**The surface energy, work function and mean nearest-neighbour distance of films with (001) faces**

The table below lists the surface energy, work function and mean nearest-neighbour distance of 17 films with (001) faces, all calculated with PBEsol in SIESTA.

```
crystal       crystal structure    film  surface energy (J/m²)  work function (eV)  mean nearest-neighbour distance (Å)
Pd(001)                     fcc  11.6 Å                  1.982                 5.1                                2.723
AgAu2Sn(001)               Cmcm  12.3 Å                  0.788                 4.7                                2.915
Al(001)                     fcc  16.1 Å                  1.220                 4.0                                2.815
CuAuSn(001)              I4/mmm  13.0 Å                  0.939                 4.5                                2.704
AuSn4(001)                 Ccce  10.0 Å                  0.694                 4.2                                2.795
Ga(001)                    Cmce  11.2 Å                  0.755                 4.1                                2.509
MoO2(001)              P4_2/mnm   6.7 Å                  1.748                 3.8                                1.920
Cu2AuSn(001)               Cmcm   8.8 Å                  1.193                 4.5                                2.695
CsO2(001)                I4/mmm  17.9 Å                  0.140                 3.9                                1.858
Cu2Rh(001)               I4/mmm   5.5 Å                  2.227                 4.4                                2.563
TiCu(001)                P4/nmm  11.8 Å                  2.999                 3.4                                2.550
YSb(001)              rock salt   9.2 Å                  0.698                 3.8                                3.011
Si(001)                I4_1/amd  12.4 Å                  1.239                 4.5                                2.456
TiSi2(001)                 Cmcm   3.6 Å                  2.035                 4.2                                2.467
Ti(001)                     fcc  16.2 Å                  1.928                 3.4                                2.814
NiRuMo(001)                C2/m  12.0 Å                  3.424                 4.6                                2.526
TiNiSi2(001)               Pmmn  14.5 Å                  1.532                 3.4                                2.362
```

Knowing the mean nearest-neighbour distance of a crystal here tells us little about its surface energy. The highest surface energy belongs to NiRuMo(001) (3.424 J/m²), while CsO2(001) has the lowest (0.140 J/m²).